Calculated density, lattice parameter a and formation energy for a set of crystals of space group P2_1/c that contain germanium

Here are the calculated density, lattice parameter a and formation energy for 7 crystals of space group P2_1/c that contain germanium, obtained with MACE-MPA-0 in MACE. For completeness: the mean atomic mass is derived from the formula alone.

| crystal | density (g/cm³) | a (Å) | formation energy (eV/atom) | mean atomic mass (u) |
|---|---|---|---|---|
| Co2SiGe | 7.28 | 6.39 | -0.3797 | 54.65 |
| SiGeO4 | 5.14 | 5.17 | -2.2734 | 27.45 |
| ZnGeN2 | 5.54 | 5.56 | -0.1891 | 41.51 |
| PdPtGe2 | 11.15 | 7.43 | -0.4768 | 111.69 |
| Pt2SiGe | 12.71 | 7.42 | -0.5938 | 122.72 |
| Ca2GeO4 | 3.45 | 5.91 | -2.7091 | 30.97 |
| TiGeO4 | 5.02 | 5.43 | -2.4555 | 30.75 |

Of the crystals in the table, PdPtGe2 has the largest lattice parameter a, 7.43 Å, and SiGeO4 the smallest lattice parameter a, 5.17 Å. Crystals with a higher mean atomic mass mostly have a larger lattice parameter a as well, though not without exceptions. ZnGeN2 and Ca2GeO4 go against this. The mean atomic mass of ZnGeN2 is higher (41.51 u against 30.97 u), but its lattice parameter a is smaller (5.56 Å against 5.91 Å). Averaged over the 3 crystals that contain oxygen, the lattice parameter a is 5.50 Å, against 6.70 Å for the rest.